## A table of work function and mean nearest-neighbour distance for films that contain molybdenum

For this exercise we took 16 films that contain molybdenum and calculated their work function and mean nearest-neighbour distance with PBEsol, using the unnamed plane-wave code. The results are in the table.

```
crystal               crystal structure                     film  work function (eV)  mean nearest-neighbour distance (Å)
TaMoO4(100)                        Cmmm                   10.4 Å                 4.2                               1.9598
Ti4MoN5(100)                       C2/m                   17.2 Å                 4.1                               2.0291
MoO2(110)                      fluorite                    8.7 Å                 3.9                               2.0560
CrFe2MoSi4(001)                       –   9 Å, Cr at the surface                 4.2                               2.3493
Ni4Mo(101)                         I4/m                    8.9 Å                 4.9                               2.4248
TiNi4Mo(110)                       C2/m                   10.1 Å                 4.6                               2.4500
MoAs2(110)                         C2/m                    9.1 Å                 4.8                               2.5228
TiMo6(100)                         C2/m                    8.9 Å                 4.1                               2.5510
Ta4WMo5(110)                     P4/mmm                    4.5 Å                 4.6                               2.6071
Nb2Mo3(100)                        C2/m                   13.0 Å                 4.1                               2.6232
TaWMo(100)                         I4mm                    9.5 Å                 4.3                               2.6495
WMo2(001)                          Fmmm                   13.3 Å                 4.7                               2.6644
WMo(010)                           Pmm2                   20.0 Å                 4.8                               2.6883
Ba3Ca2Mo15Te15(0001)                  –  11 Å, Ca at the surface                 3.6                               2.7767
Ba3Tl2Mo15Te15(0001)                  –  11 Å, Tl at the surface                 3.7                               2.7867
ZrHf2MoPb2(001)                    Immm                   22.7 Å                 4.1                               2.9158
```

Of all the crystals, ZrHf2MoPb2(001) had the largest mean nearest-neighbour distance (2.9158 Å), while TaMoO4(100) had the smallest (1.9598 Å). Sorting the crystals by mean nearest-neighbour distance did not put the work function in any clear order.